### Lattice parameter a, formation energy and density for a set of crystals of space group Pmn2_1 that contain silicon

The table lists the lattice parameter a, formation energy and density of 8 crystals of space group Pmn2_1 that contain silicon, all calculated with PBEsol in Quantum ESPRESSO.

```
crystal,a (Å),formation energy (eV/atom),density (g/cm³)
SnGeSiC,3.10,0.184,5.7
TiSiSnC,3.16,0.089,5.7
NiPtSiGe,3.53,-0.538,10.4
ScNbSi2,3.66,-0.814,5.0
Ti2NiPtSi2,3.70,-0.987,8.2
TiTaCo2Si2,3.64,-0.824,8.7
Pt4SiGe,3.54,-0.511,16.4
CoNiSiGe,3.22,-0.455,7.4
```

The largest lattice parameter a in the table, 3.70 Å, was found for Ti2NiPtSi2. The smallest, 3.10 Å, was found for SnGeSiC. Crystals with a larger lattice parameter a mostly had a lower formation energy. The tendency did not hold for ScNbSi2 and TiTaCo2Si2. ScNbSi2 had a lattice parameter a of 3.66 Å and a formation energy of −0.814 eV/atom, while TiTaCo2Si2 had 3.64 Å and −0.824 eV/atom, so the larger lattice parameter a came with the higher formation energy. Averaged over the 3 crystals that contain platinum, the lattice parameter a was 3.59 Å. For the rest it was 3.36 Å. Some of these crystals exist only on paper, and calculations of this kind could not show whether all of them can be made.